**Calculated surface energy and mean nearest-neighbour distance for films with (010) faces**

We start from 6 films with (010) faces. For each of them the table gives the surface energy and mean nearest-neighbour distance, calculated at the CHGNet 0.3.0 level with the chgnet package.

```
crystal           crystal structure    film  surface energy (J/m²)  mean nearest-neighbour distance (Å)
Mg3ZnCd2Te6(010)                 Cm  20.4 Å                    0.1                               2.7477
Ga(010)                        Cmce  11.6 Å                    0.2                               2.6047
TiNbO4(010)                    Cmmm  13.6 Å                    0.3                               1.9450
AlGa4As4P(010)                   Cm   6.0 Å                    0.3                               2.4073
TiRuO4(010)                    Cmmm   6.7 Å                    0.4                               1.8877
GaAl3N4(010)                     Cm   7.8 Å                    1.5                               1.8594
```

Compare the surface energy with the mean nearest-neighbour distance: where the first is higher, the second is usually smaller. The surface energy ranges from 0.1 J/m² for Mg3ZnCd2Te6(010) to 1.5 J/m² for GaAl3N4(010).